Calculations with PBE, run in GPAW 26.7.0, supply the volume per atom and formation energy of the 13 crystals of space group Cm that contain germanium in the table. The mean atomic mass does not come from the calculations but follows directly from the formula.

| crystal | volume per atom (Å³) | mean atomic mass (u) | formation energy (eV/atom) |
|---|---|---|---|
| HfGeSn2O8 | 13.380 | 51.38 | -2.005 |
| Pt8Si7Ge | 15.606 | 114.37 | -0.619 |
| CuAgGeSe3 | 24.419 | 80.16 | -0.220 |
| SiGe9 | 23.564 | 68.18 | 0.008 |
| Si6GeSnC8 | 11.450 | 28.50 | 0.030 |
| Ge7Sn3 | 27.420 | 86.45 | 0.047 |
| SiGe3Sn2 | 27.056 | 80.57 | 0.059 |
| Si2Ge3Sn5 | 28.992 | 86.76 | 0.074 |
| Si10GeC | 18.951 | 30.46 | 0.155 |
| Si6GeC | 18.151 | 31.64 | 0.171 |
| Si5Ge2C3 | 14.143 | 32.17 | 0.173 |
| Ge11C | 21.831 | 67.58 | 0.211 |
| Si2Ge4Sn3C | 23.566 | 71.48 | 0.280 |

A higher mean atomic mass usually goes with a larger volume per atom, although the trend is not strict. One exception involves Pt8Si7Ge and Si2Ge4Sn3C. Although Pt8Si7Ge has the higher mean atomic mass, with 114.37 u against 71.48 u, its volume per atom of 15.606 Å³ is smaller than that of Si2Ge4Sn3C, 23.566 Å³.

We also find the reverse behaviour for HfGeSn2O8 and Si10GeC: the mean atomic mass of HfGeSn2O8 (51.38 u) is higher than that of Si10GeC (30.46 u), but the volume per atom of HfGeSn2O8 (13.380 Å³) is smaller than that of Si10GeC (18.951 Å³). Si2Ge3Sn5 has the largest volume per atom in the table, 28.992 Å³, and Si6GeSnC8 the smallest, 11.450 Å³.